Here we collect the ionisation energy, band gap and electron affinity of 14 films with (100) faces. The values come from calculations with r2SCAN, run in VASP. The crystal structures had been relaxed with LDA before these calculations.

```
crystal           crystal structure              film  ionisation energy (eV)  band gap (eV)  electron affinity (eV)
SiGeO4(100)                 P-42_1m             8.5 Å                   8.867          3.831                    5.04
TiSnO4(100)                   I-4m2             3.8 Å                   8.050          3.550                    4.50
SnO2(100)                  I4_1/amd             4.0 Å                   7.661          2.402                    5.26
ZrO2(100)                    Pca2_1            10.4 Å                   7.654          4.013                    3.64
Mg2ZnO3(100)                 P2_1/m             5.1 Å                   6.607          1.418                    5.19
Ga2S3(100)                     Imm2            12.6 Å                   6.239          2.285                    3.95
Al3As2P(100)                  I-4m2             3.9 Å                   5.966          2.302                    3.66
ZrHfO4(100)                    Pmmn             7.1 Å                   5.949          4.022                    1.93
GaTlSe2(100)                 I4/mcm             3.9 Å                   5.709          1.249                    4.46
Bi2Se3(100)                    Pnma            17.5 Å                   5.393          1.167                    4.23
Si3Ge(100)                     C2/m  18.9 Å, H-capped                   4.760          0.972                    3.79
Sc2GeTe2Se2(100)               Imm2             8.3 Å                   4.456          0.495                    3.96
YSc5N6(100)                    C2/m             9.6 Å                   3.381          0.586                    2.79
NaAlSi(100)                  P4/nmm             4.1 Å                   3.261          0.576                    2.69
```

- The smallest band gap belongs to Sc2GeTe2Se2(100) (0.495 eV). The largest belongs to ZrHfO4(100) (4.022 eV).
- The band gap and the ionisation energy tend to rise together. A larger band gap usually goes with a higher ionisation energy.
- ZrHfO4(100) and SnO2(100) go against this trend. ZrHfO4(100) has the larger band gap of the two, 4.022 eV against 2.402 eV. Yet its ionisation energy is lower: 5.949 eV against 7.661 eV.
- Among these crystals, 6 contain oxygen. Their mean band gap is 3.206 eV. For the rest it is 1.204 eV.